## Results for crystals of the CsCl type: density, lattice parameter a, Debye temperature and Young's modulus

The following table holds results for 13 crystals of the CsCl type, namely their density, lattice parameter a, Debye temperature and Young's modulus. These were computed with PET-OMat-S in UPET 0.3.1.

```json
[
  {"crystal": "AlRh", "density (g/cm³)": 7.98, "a (Å)": 3.00, "elastic Debye temperature (K)": 474.70, "Young's modulus (GPa)": 239},
  {"crystal": "PdSi", "density (g/cm³)": 7.82, "a (Å)": 3.06, "elastic Debye temperature (K)": 205.17, "Young's modulus (GPa)": 49},
  {"crystal": "NbCo", "density (g/cm³)": 8.52, "a (Å)": 3.09, "elastic Debye temperature (K)": 315.02, "Young's modulus (GPa)": 125},
  {"crystal": "FeSn", "density (g/cm³)": 9.39, "a (Å)": 3.14, "elastic Debye temperature (K)": 280.54, "Young's modulus (GPa)": 111},
  {"crystal": "ScRu", "density (g/cm³)": 7.32, "a (Å)": 3.21, "elastic Debye temperature (K)": 323.58, "Young's modulus (GPa)": 120},
  {"crystal": "MgAu", "density (g/cm³)": 10.18, "a (Å)": 3.30, "elastic Debye temperature (K)": 227.19, "Young's modulus (GPa)": 86},
  {"crystal": "MgAg", "density (g/cm³)": 5.92, "a (Å)": 3.33, "elastic Debye temperature (K)": 274.34, "Young's modulus (GPa)": 74},
  {"crystal": "LiPb", "density (g/cm³)": 7.84, "a (Å)": 3.57, "elastic Debye temperature (K)": 180.86, "Young's modulus (GPa)": 47},
  {"crystal": "CaHg", "density (g/cm³)": 7.27, "a (Å)": 3.80, "elastic Debye temperature (K)": 174.88, "Young's modulus (GPa)": 47},
  {"crystal": "LaAg", "density (g/cm³)": 7.27, "a (Å)": 3.83, "elastic Debye temperature (K)": 177.47, "Young's modulus (GPa)": 50},
  {"crystal": "CaTl", "density (g/cm³)": 6.82, "a (Å)": 3.91, "elastic Debye temperature (K)": 132.79, "Young's modulus (GPa)": 28},
  {"crystal": "SrHg", "density (g/cm³)": 7.41, "a (Å)": 4.01, "elastic Debye temperature (K)": 160.80, "Young's modulus (GPa)": 44},
  {"crystal": "BaHg", "density (g/cm³)": 7.45, "a (Å)": 4.22, "elastic Debye temperature (K)": 134.54, "Young's modulus (GPa)": 35}
]
```

Looking at the Debye temperature column, AlRh comes out on top with 474.70 K and CaTl at the bottom with 132.79 K. As a general tendency, the Young's modulus and the Debye temperature rise together: crystals whose Young's modulus is higher usually have a higher Debye temperature. This does not hold for NbCo and ScRu. Although NbCo has the higher Young's modulus of the two (125 GPa against 120 GPa), its Debye temperature is lower, at 315.02 K against 323.58 K.